**Results for elemental crystals: volume per atom and density**

The table lists volume per atom and density for 16 elemental crystals, calculated with CHGNet 0.3.0 in the chgnet package.

| crystal | structure | volume per atom (Å³) | density (g/cm³) |
|---|---|---|---|
| C | Ia-3 | 5.59 | 3.571 |
| C | P6_3/mmc | 5.71 | 3.491 |
| Si | I4_1/amd | 15.35 | 3.039 |
| Pt | bcc | 16.01 | 20.233 |
| Ti | I4/mmm | 17.45 | 4.554 |
| Ag | C2/m | 17.98 | 9.960 |
| Si | R-3 | 18.54 | 2.516 |
| Ta | fcc | 18.81 | 15.973 |
| Si | Ia-3 | 18.85 | 2.474 |
| Al | I4_1/amd | 18.89 | 2.372 |
| Li | fcc | 20.62 | 0.559 |
| Si | I4/mmm | 21.54 | 2.165 |
| Sn | bcc | 27.79 | 7.093 |
| Sn | fcc | 28.12 | 7.010 |
| Na | bcc | 37.32 | 1.023 |
| La | bcc | 37.49 | 6.152 |

Of all entries, La has the largest volume per atom, at 37.49 Å³, and C (Ia-3) the smallest, at 5.59 Å³. The density and the volume per atom show no clear relation in this table. Dividing the mean atomic mass (u) by the volume per atom (Å³) and multiplying by 1.6605 gives the density in g/cm³.